We calculated the distance to the site's neighbours and density of states near the Fermi level of 8 point defects in crystals that contain silicon with r2SCAN, using VASP 6.6.1, and the results are given below.

| crystal | crystal structure | defect | mean distance to neighbours (Å) | DOS within 0.4 eV of the Fermi level (states/eV per atom) |
|---|---|---|---|---|
| NiSi | Pmmn | Au-doped, cell of 32 atoms | 2.5858 | 0.32 |
| VSi2 | P6_222 | 16.7% Ge | 2.5947 | 0.44 |
| Si5Pb | P3m1 | Al-doped, cell of 24 atoms | 2.4128 | 0.09 |
| Ti3TaSi4 | Pmmm | 25% Sn | 2.9148 | 0.56 |
| TaSi2 | P6_222 | Ge-doped, cell of 27 atoms | 2.8658 | 0.29 |
| Si7Sn | P3m1 | P-doped, cell of 32 atoms | 2.3795 | 0.14 |
| Si2GeC | P3m1 | 12.5% B | 2.0545 | 0.09 |
| PdPtSiGe | Pmn2_1 | 25% Ga | 2.6726 | 0.24 |

On the whole, the distance to the site's neighbours rose with the density of states near the Fermi level, though not in every case. A counterexample was Au-doped NiSi compared with PdPtSiGe with 25% Ga. Its density of states near the Fermi level of 0.32 states/eV per atom exceeded the 0.24 states/eV per atom of PdPtSiGe with 25% Ga, but its distance to the site's neighbours of 2.5858 Å was smaller than the 2.6726 Å of PdPtSiGe with 25% Ga. Another pair that did not follow the tendency was VSi2 with 16.7% Ge and Ge-doped TaSi2. VSi2 with 16.7% Ge had the higher density of states near the Fermi level (0.44 states/eV per atom versus 0.29 states/eV per atom), but its distance to the site's neighbours was smaller, at 2.5947 Å against 2.8658 Å.